Crystals that contain sulfur: volume per atom, formation energy, density and effective hole mass

Listed in this table are 9 crystals that contain sulfur, together with their volume per atom, formation energy, density and effective hole mass. All values were calculated with PBE+D3(BJ) using the unnamed plane-wave code.

| crystal | volume per atom (Å³) | formation energy (eV/atom) | density (g/cm³) | hole mass (mₑ) |
|---|---|---|---|---|
| W3MoS8 (Imm2) | 17.4 | −0.98 | 7.187 | 0.659 |
| W2SeS3 (P3m1) | 18.0 | −0.85 | 8.350 | 0.684 |
| BaBiS2F (P4/nmm) | 24.4 | −1.89 | 5.840 | 0.818 |
| Sn4Se5S3 (Cm) | 24.5 | −0.43 | 5.454 | 0.769 |
| Ga8Te2Se3S3 (P3m1) | 24.7 | −0.52 | 4.823 | 0.259 |
| AlGa3In4Se6S2 (P3m1) | 26.0 | −0.54 | 4.921 | 0.231 |
| Sb2Te2S (R3m) | 28.5 | −0.17 | 6.190 | 0.181 |
| In6Se5S (Cm) | 28.8 | −0.50 | 5.362 | 0.138 |
| In8TeSe6S (R3m) | 29.7 | −0.46 | 5.415 | 0.127 |

The volume per atom generally decreases as the effective hole mass increases. Where the effective hole mass is larger, the volume per atom is for the most part smaller. An exception is found in BaBiS2F and W3MoS8. The effective hole mass of BaBiS2F is larger (0.818 mₑ against 0.659 mₑ), but its volume per atom, at 24.4 Å³, is larger than that of W3MoS8, at 17.4 Å³. Taking separately the 3 crystals that contain indium, one obtains a mean effective hole mass of 0.165 mₑ. The remaining crystals give 0.562 mₑ. The largest effective hole mass in the table belongs to BaBiS2F (0.818 mₑ). The smallest is that of In8TeSe6S (0.127 mₑ).